The table lists band gaps for 18 crystals of three elements, calculated with r2SCAN in GPAW 26.7.0. The calculations start from structures that had previously been relaxed with rev-vdW-DF2. The mean atomic mass is not a result of the calculations, but follows directly from the chemical formula.

| crystal | structure | mean atomic mass (u) | band gap (eV) |
|---|---|---|---|
| WSO | P-6m2 | 77 | 0.00 |
| Ge2Pb5C5 | P3m1 | 103 | 0.00 |
| SbTeBr | P-6m2 | 110 | 0.00 |
| WAsI | P-6m2 | 129 | 0.00 |
| Ga2Sn2S5 | P-3m1 | 60 | 0.00 |
| Au2Ge2Te5 | P-3m1 | 131 | 0.00 |
| VMoSe4 | P-6m2 | 77 | 0.16 |
| VMoTe4 | P-6m2 | 110 | 0.16 |
| MoTeSe | P-3m1 | 101 | 0.56 |
| MoTeSe | Pm | 101 | 0.76 |
| Sn3Se5S | P3m1 | 87 | 0.78 |
| ZnPbSe2 | P3m1 | 108 | 0.82 |
| WMo3Te8 | P-6m2 | 124 | 0.82 |
| WMoTe4 | P-6m2 | 132 | 0.84 |
| WTeSe | P6_3mc | 130 | 0.92 |
| PtGeO2 | P4mm | 75 | 0.94 |
| MgGeO2 | Cm | 32 | 1.65 |
| CdPb2Br6 | P3m1 | 112 | 2.76 |

No clear connection between band gap and mean atomic mass can be seen among these crystals. Of the crystals in the table, 3 contain lead. Their mean band gap is 1.19 eV, against 0.51 eV for the others.